**Crystals that contain hafnium: mean nearest-neighbour distance and Fermi velocity from calculation**

For 11 crystals that contain hafnium, the mean nearest-neighbour distance and Fermi velocity were computed with PBE in VASP, and the results appear in the table. Unlike the other columns, the mean atomic mass required no calculation beyond the formula.

\begin{tabular}{lrrrr}
\hline
crystal & structure & mean nearest-neighbour distance (Å) & mean Fermi velocity (×10⁵ m/s) & mean atomic mass (u) \\
\hline
Hf2GeSn & P3m1 & 2.87 & 4.87 & 137.08 \\
HfNb & Cmmm & 2.95 & 4.09 & 135.70 \\
MgHfTlAg & F-43m & 3.01 & 5.25 & 128.76 \\
HfGe & P-3m1 & 2.63 & 4.30 & 125.56 \\
HfCu & CsCl type & 2.80 & 2.50 & 121.02 \\
HfNi & Cmcm & 2.64 & 3.27 & 118.59 \\
Hf2AlGa & Cmmm & 2.96 & 4.46 & 113.42 \\
HfTaSi2 & Pmmm & 2.66 & 5.91 & 103.90 \\
Hf2SiO & R-3m & 2.42 & 3.54 & 100.27 \\
HfTaC2 & P-6m2 & 2.18 & 6.08 & 95.87 \\
HfMoN2 & P4/mmm & 2.22 & 4.82 & 75.61 \\
\hline
\end{tabular}

In this table, the mean atomic mass and the Fermi velocity showed no clear relation to each other. Among these crystals, HfTaC2 had the highest Fermi velocity, at 6.08 ×10⁵ m/s, and HfCu the lowest, at 2.50 ×10⁵ m/s.